Formation energy and net spin moment per atom of crystals of space group Cm that contain palladium

Here are 7 crystals of space group Cm that contain palladium. We calculated their formation energy and net spin moment per atom with PBEsol, using Quantum ESPRESSO 7.5. The mean atomic mass is just the formula, worked out. No calculation needed.

```
crystal       formation energy (eV/atom)  mean atomic mass (u)  net moment per atom (μB)
Ni2PdPt2                           -0.03                   123                       0.5
FePd5                              -0.05                    98                       0.8
NiPd2Pt2                           -0.01                   132                       0.4
Fe3Co3Ni4Pd2                        0.04                    66                       1.4
FeCo4Pd                             0.06                    66                       1.6
FeCo2Pd3                            0.03                    82                       1.3
FeCoPd4                            -0.03                    90                       1.1
```

The net spin moment per atom runs from 0.4 μB for NiPd2Pt2 up to 1.6 μB for FeCo4Pd. The mean atomic mass and the net spin moment per atom mostly pull in opposite directions. The crystals with the higher mean atomic mass tend to have the smaller net spin moment per atom. Now group them. Crystals that contain cobalt: 4 of them, mean net spin moment per atom 1.4 μB. All the others: mean net spin moment per atom 0.6 μB.